# Calculated mean nearest-neighbour distance, density and band gap for crystals of two elements

This page collects the mean nearest-neighbour distance, density and band gap of 10 crystals of two elements, as calculated with revTPSS in VASP 6.6.1.

| crystal | mean nearest-neighbour distance (Å) | density (g/cm³) | band gap (eV) |
|---|---|---|---|
| AlF3 (R-3c) | 1.812 | 3.2 | 8.16 |
| Al2O3 (R3m) | 1.873 | 3.7 | 4.11 |
| AlP (zinc blende) | 2.373 | 2.3 | 1.59 |
| WS3 (P4/ncc) | 2.216 | 4.5 | 0.97 |
| SnC (P6_3mc) | 2.190 | 6.7 | 0.64 |
| HfS (WC type) | 2.593 | 10.4 | 0.00 |
| MoSb (NiAs type) | 2.710 | 8.6 | 0.00 |
| TiRu (CsCl type) | 2.649 | 8.6 | 0.00 |
| NbSi2 (I4/mmm) | 2.667 | 5.7 | 0.00 |
| Si5C (P3m1) | 2.126 | 2.5 | 0.00 |

Broadly speaking, crystals whose band gap is larger mostly have a smaller mean nearest-neighbour distance. One exception is AlP against Si5C: AlP has the larger band gap (1.59 eV against 0.00 eV), yet its mean nearest-neighbour distance is larger, at 2.373 Å compared with 2.126 Å.